This table gives calculated values of the elastic constant C12 and Young's modulus for 10 crystals that contain oxygen. The calculations used MACE-MPA-0 and were carried out in MACE.

<table>
<tr><th>crystal</th><th>C12 (GPa)</th><th>Young's modulus (GPa)</th></tr>
<tr><td>KNa2AgO2 (I4mm)</td><td>15.3</td><td>20.1</td></tr>
<tr><td>KBiO2 (R-3m)</td><td>45.4</td><td>87.7</td></tr>
<tr><td>Ga2CO (R3m)</td><td>90.2</td><td>145.6</td></tr>
<tr><td>ZrMnB2O6 (R-3)</td><td>111.3</td><td>168.4</td></tr>
<tr><td>PbZrO3 (cubic perovskite)</td><td>92.5</td><td>191.6</td></tr>
<tr><td>BaSrZrTiO6 (F-43m)</td><td>94.1</td><td>197.4</td></tr>
<tr><td>Sr3Zr2RuO9 (P4/mmm)</td><td>83.8</td><td>201.4</td></tr>
<tr><td>BaGe2PbO6 (Fm-3m)</td><td>125.5</td><td>228.2</td></tr>
<tr><td>BaSrHfTiO6 (P4_2/mmc)</td><td>100.5</td><td>252.7</td></tr>
<tr><td>YTiAl2O6 (P4/mmm)</td><td>120.4</td><td>271.0</td></tr>
</table>

The table shows a tendency for the elastic constant C12 to increase along with the Young's modulus, such that crystals with a higher Young's modulus mostly have a higher elastic constant C12. One deviation concerns Sr3Zr2RuO9 and ZrMnB2O6. The Young's modulus is higher for Sr3Zr2RuO9, at 201.4 GPa against 168.4 GPa, but the elastic constant C12 of Sr3Zr2RuO9, 83.8 GPa, is lower than that of ZrMnB2O6, 111.3 GPa. A comparison of averages gives a mean Young's modulus of 240.4 GPa for the 3 crystals that contain titanium, against 149.0 GPa for all other entries. The values of the Young's modulus span the interval between 20.1 GPa, found for KNa2AgO2, and 271.0 GPa, found for YTiAl2O6.